The values in the table were obtained from PBE calculations in CP2K and cover the density of states near the Fermi level and formation energy of 9 crystals that contain palladium. No calculation was needed for the mean atomic mass, which followed from the formula.

```
crystal      structure  DOS within 0.2 eV of the Fermi level (states/eV per atom)  formation energy (eV/atom)  mean atomic mass (u)
Al2NiPd         P2_1/m                                                      0.330                      −0.699                 54.77
HfPdRuSi2        I-4m2                                                      0.411                      −0.683                 88.43
Pd2Si           I4/mmm                                                      0.429                      −0.568                 80.31
Pd2Pt4Si2Ge       Immm                                                      0.292                      −0.560                124.66
Mn2PdPt         P4/mmm                                                      0.511                      −0.389                102.84
Ni2PdPtGe4          Pm                                                      0.310                      −0.357                 88.68
Pd2Ge         P6_3/mmc                                                      0.598                      −0.334                 95.16
InAu2PdSn         P3m1                                                      0.322                      −0.193                146.78
In2PdSn           P3m1                                                      0.508                      −0.125                113.69
```

Of the crystals in the table, In2PdSn had the highest formation energy, at −0.125 eV/atom, and Al2NiPd the lowest formation energy, at −0.699 eV/atom. Across the table, the mean atomic mass was generally higher for crystals whose formation energy was higher.

Pd2Ge did not follow this tendency. Its formation energy was higher than that of Pd2Pt4Si2Ge (−0.334 eV/atom against −0.560 eV/atom), yet its mean atomic mass was lower, at 95.16 u against 124.66 u. Splitting the table gave a mean formation energy of −0.604 eV/atom for the 3 crystals that contain silicon and of −0.349 eV/atom for the rest.

It should be kept in mind that calculations of this kind do not establish that every crystal here can be made. Some are known only on paper.